### A table of maximum atomic spin moment and density of states near the Fermi level for point defects in crystals that contain nickel

What follows is a table of 16 point defects in crystals that contain nickel together with their maximum atomic spin moment and density of states near the Fermi level. The values are not measured but calculated, using r2SCAN as implemented in the unnamed code.

```
crystal	crystal structure	defect	max. spin moment of an atom (μB)	DOS within 0.4 eV of the Fermi level (states/eV per atom)
FeNi4Pd2Pt	P4mm	Pd vacancy, cell of 31 atoms	3.3	0.9
Ni	fcc	12.5% W	0.9	1.0
SrNi4O8	R-3m	6.25% Co	1.7	0.4
FeNiPt2	P4/mmm	Au-doped, cell of 32 atoms	3.5	0.7
InNi3	Cu3Au type	Sb-doped, cell of 32 atoms	0.3	0.7
FeNi3	Cu3Au type	Si-doped, cell of 32 atoms	3.2	0.7
Al2NiCu	Cm	16.7% Fe	1.8	0.3
Mn3Co2Ni7	P2/m	Ni vacancy (site 2 of 5), cell of 23 atoms	3.6	0.7
Fe2NiPt	Cmmm	Fe vacancy, cell of 31 atoms	3.2	0.7
FeCo8Ni3	P-31m	Fe-on-Ni antisite (site 1 of 2), cell of 36 atoms	3.0	0.8
MnFeNi5Pt	Pmm2	Au-doped, cell of 32 atoms	3.7	0.5
FeCo4Ni4	I4/mmm	Pt-doped, cell of 27 atoms	3.0	0.9
HfCoNiSi2	C2/m	Co-on-Hf antisite, cell of 30 atoms	1.3	0.5
Th2Ni17	P6_3/mmc	Ni vacancy (10-fold site), cell of 37 atoms	0.6	1.1
TaNi5	F-43m	Fe-doped, cell of 24 atoms	3.2	0.8
NiPt3	Cu3Au type	Mn-doped, cell of 32 atoms	4.0	1.1
```

If one sets the maximum atomic spin moment against the density of states near the Fermi level, no consistent pattern emerges for these crystals. Among these crystals the maximum atomic spin moment is largest for Mn-doped NiPt3, at 4.0 μB, and smallest for Sb-doped InNi3, at 0.3 μB. Among the 5 crystals that contain platinum, the maximum atomic spin moment is 3.5 μB on average, while the remaining crystals give a mean of 2.1 μB.